This entry covers 9 crystals of three elements. Their minimum direct gaps were calculated with r2SCAN, using GPAW. Structures were relaxed beforehand with PBE. Unlike the other columns, the mean atomic mass follows directly from the formula.

\begin{tabular}{lrrr}
\hline
crystal & structure & mean atomic mass (u) & minimum direct gap (eV) \\
\hline
Al8Sb3As5 & Cm & 59.73 & 1.13 \\
Si4SnC5 & P3m1 & 29.11 & 2.89 \\
TiSiC2 & P3m1 & 24.99 & 1.66 \\
Cs2NiF6 & Fm-3m & 48.72 & 2.49 \\
GaAlAs2 & P-4m2 & 61.64 & 1.35 \\
Al3InN4 & P-43m & 31.47 & 2.92 \\
NaHO & Cmcm & 13.33 & 3.45 \\
YCoO3 & Pnma & 39.17 & 1.06 \\
Al5InN6 & R3 & 27.81 & 3.37 \\
\hline
\end{tabular}

The largest minimum direct gap here is 3.45 eV, for NaHO. The smallest is 1.06 eV, for YCoO3. Sorting by mean atomic mass roughly sorts by minimum direct gap in the opposite direction. The match is not exact. Al3InN4 and TiSiC2 do not fit the tendency. The mean atomic mass is 31.47 u for Al3InN4 and 24.99 u for TiSiC2. The minimum direct gap is 2.92 eV for Al3InN4 and 1.66 eV for TiSiC2, so the minimum direct gap of Al3InN4 is larger.